### Crystals of space group P4/mmm: longitudinal speed of sound and elastic constant C44

The table lists longitudinal speed of sound and elastic constant C44 for 8 crystals of space group P4/mmm. We compute every value with MACE-MPA-0, running MACE.

| crystal | longitudinal speed of sound (km/s) | C44 (GPa) |
|---|---|---|
| Ba2TaAsO6 | 5.35 | 61.6 |
| Ba3Zr2TiO9 | 6.79 | 85.2 |
| CuPbO2 | 4.16 | 22.0 |
| TiTaCo2 | 4.55 | 48.0 |
| Ta3Co2Cu | 4.26 | 80.9 |
| La2PN | 5.18 | 40.5 |
| Ba4Hf5PbO15 | 5.83 | 86.0 |
| Fe3Ni4Pt | 5.56 | 121.5 |

Of all these crystals, CuPbO2 shows the lowest elastic constant C44 at 22.0 GPa, while Fe3Ni4Pt reaches 121.5 GPa, the highest elastic constant C44 here. The table shows a clear tendency. Crystals whose elastic constant C44 is higher mostly have a longitudinal speed of sound that is higher too. Compare Ta3Co2Cu with La2PN. With 80.9 GPa against 40.5 GPa, Ta3Co2Cu has the higher elastic constant C44, yet its longitudinal speed of sound of 4.26 km/s comes out lower than the 5.18 km/s we find for La2PN.